Listed below are 13 crystals that contain silicon with their longitudinal speed of sound, Poisson's ratio and bulk modulus, all calculated with PBEsol using the unnamed plane-wave code.

```
crystal                    longitudinal speed of sound (km/s)  Poisson's ratio  bulk modulus (GPa)
CaSiO3 (cubic perovskite)                                10.3           0.2152              231.48
Si2CO6 (C2)                                               7.5           0.1919               80.98
Fe6SiGeB (P-6)                                            6.6           0.3024              211.61
Ti2WMoSi4 (Pmm2)                                          6.6           0.2789              179.10
Zr3MoSi2 (Fmm2)                                           6.6           0.2311              156.69
ZrHf3Si8 (Cm)                                             6.1           0.2047              137.99
WMoSiGe (Pmm2)                                            5.8           0.2842              213.03
ThRu3Si2 (P6/mmm)                                         5.8           0.3024              211.16
NiIrSi2 (Pmc2_1)                                          5.6           0.3297              204.39
NiSiGe (P4/mmm)                                           5.6           0.3621              138.67
Pd3PtSi4 (Pm)                                             5.5           0.3200              176.72
SrSi2 (CdI2 type)                                         5.5           0.2488               59.19
Pd5PtSi3 (Amm2)                                           5.2           0.3668              209.29
```

The highest Poisson's ratio in the table belongs to Pd5PtSi3, at 0.3668, and the lowest to Si2CO6, at 0.1919. The longitudinal speed of sound tends to fall as the Poisson's ratio rises across the table. Compared with SrSi2, Fe6SiGeB goes against the tendency. Its Poisson's ratio is higher (0.3024 against 0.2488), but its longitudinal speed of sound is higher (6.6 km/s against 5.5 km/s). The tendency likewise fails for Ti2WMoSi4 and ZrHf3Si8. With 0.2789, Ti2WMoSi4 exceeds ZrHf3Si8 (0.2047) in Poisson's ratio, yet the longitudinal speed of sound of Ti2WMoSi4 (6.6 km/s) is higher than that of ZrHf3Si8 (6.1 km/s).

Whether all of these crystals can be made is not shown by the calculations. Some exist only on paper.